### Volumes per atom of crystals that contain strontium

For this report, 13 crystals that contain strontium were studied. Their volumes per atom, as calculated with PBE+U in VASP, are shown in the table. The mean atomic mass does not come from the calculations, since it is fixed by the chemical formula.

```
crystal             mean atomic mass (u)  volume per atom (Å³)
Sr2EuCu8Pb3 (Pnnm)                104.08                 21.37
Sr2CrBiO5 (Ima2)                   57.36                 17.54
BaSrCrO4 (Pna2_1)                  48.71                 16.98
Sr3VPdO6 (R-3c)                    46.93                 14.02
Sr3CaMn2O8 (P4mm)                  38.63                 12.94
Sr2V2MnO9 (P2_1)                   34.00                 14.33
SrMn3CoO8 (R-3m)                   33.80                 13.94
SrCaV2O6 (Cmcm)                    32.56                 11.62
SrV4Fe3O12 (C2/m)                  32.55                 10.71
SrV2Cr2O8 (P1)                     32.42                 12.99
SrCa3Cr4O12 (Pm)                   30.39                 11.12
SrVF7 (P2_1/m)                     30.17                 13.07
SrNi3Si4O12 (C2)                   28.40                 11.39
```

Sr2EuCu8Pb3 has the largest volume per atom in the table (21.37 Å³), while the smallest volume per atom belongs to SrV4Fe3O12 (10.71 Å³). The volume per atom and the mean atomic mass seem to follow each other: in most cases, a crystal with a larger volume per atom also has a higher mean atomic mass.

An exception is SrVF7: its volume per atom is larger than that of SrCaV2O6 (13.07 Å³ against 11.62 Å³), yet its mean atomic mass is lower (30.17 u against 32.56 u). The mean volume per atom is 11.89 Å³ for the 3 crystals that contain calcium and 14.63 Å³ for the others.